Table of volume per atom, lattice parameter c and band gap for crystals of space group I-42d

For 7 crystals of space group I-42d I calculated the volume per atom, lattice parameter c and band gap with rSCAN, using GPAW 26.7.0. The results are in the table below.

| crystal | volume per atom (Å³) | c (Å) | band gap (eV) |
|---|---|---|---|
| GaCuTe2 | 27.249 | 12.005 | 0.7 |
| GaCuSe2 | 21.898 | 11.111 | 0.5 |
| GaCuS2 | 18.733 | 10.545 | 1.2 |
| AgGaS2 | 21.641 | 10.439 | 1.5 |
| LiAlS2 | 19.758 | 10.193 | 4.0 |
| CuBSe2 | 16.904 | 9.664 | 1.7 |
| GeSe2 | 27.898 | 9.539 | 2.0 |

Lattice parameter c ranges from 9.539 Å for GeSe2 up to 12.005 Å for GaCuTe2. Sorting by band gap puts the crystals roughly, but not exactly, in order of falling lattice parameter c. One exception is GaCuTe2: its band gap is larger than that of GaCuSe2 (0.7 eV against 0.5 eV), yet its lattice parameter c is larger (12.005 Å against 11.111 Å). The 4 crystals that contain gallium have a mean lattice parameter c of 11.025 Å. The others average 9.799 Å. Down the group, the lattice parameter c rises each time: GaCuS2 10.545 Å, GaCuSe2 11.111 Å, GaCuTe2 12.005 Å.